The table below lists the minimum direct gaps of 20 crystals that contain aluminium, as calculated with B3LYP in VASP. The calculations were performed on structures previously relaxed with PBEsol. The mean atomic mass is included for reference. It is fixed by the formula and does not come from the calculations.

| crystal | structure | mean atomic mass (u) | minimum direct gap (eV) |
|---|---|---|---|
| Al3Ga2InAs6 | Cm | 65 | 2.0 |
| AlGa2N3 | P3m1 | 35 | 4.1 |
| AlCuO2 | R-3m | 31 | 4.5 |
| GaAl3N4 | P-4m2 | 26 | 5.2 |
| AlIn2N3 | P3m1 | 50 | 1.9 |
| AlGaIn2N4 | R3m | 48 | 1.8 |
| AlGaBi2O6 | R3 | 61 | 4.8 |
| AlIn3P4 | P3m1 | 62 | 2.3 |
| YAlInN3 | P3m1 | 45 | 3.6 |
| Al3InP4 | R3m | 40 | 3.3 |
| AlGa2In3As6 | P31m | 80 | 1.0 |
| Sc2AlGaO6 | R3 | 28 | 7.0 |
| AlGa2In3P6 | P31m | 58 | 2.2 |
| AlGaInN3 | P3m1 | 42 | 2.4 |
| Sc2AlInN4 | P2/m | 36 | 3.2 |
| AlGa2In3N6 | P31m | 50 | 2.1 |
| GaAlAs2 | P-4m2 | 62 | 2.3 |
| AlGaInSb3 | P3m1 | 96 | 0.9 |
| Al3InP4 | P-43m | 40 | 3.0 |
| Sc2AlGaN4 | P3m1 | 30 | 4.5 |

The largest minimum direct gap in the table is found for Sc2AlGaO6, at 7.0 eV, and the smallest minimum direct gap for AlGaInSb3, at 0.9 eV. A tendency can be seen in the table: where the minimum direct gap is larger, the mean atomic mass is usually lower. An exception to this is found in AlGaBi2O6 and Al3InP4 (P-43m). The minimum direct gap of AlGaBi2O6 is larger (4.8 eV against 3.0 eV), yet its mean atomic mass is higher, at 61 u compared with 40 u. Another case of this kind is found when AlIn3P4 is compared with AlGaIn2N4. The larger minimum direct gap belongs to AlIn3P4 (2.3 eV versus 1.8 eV), but a mean atomic mass of 62 u is obtained for it, which is higher than the 48 u of AlGaIn2N4.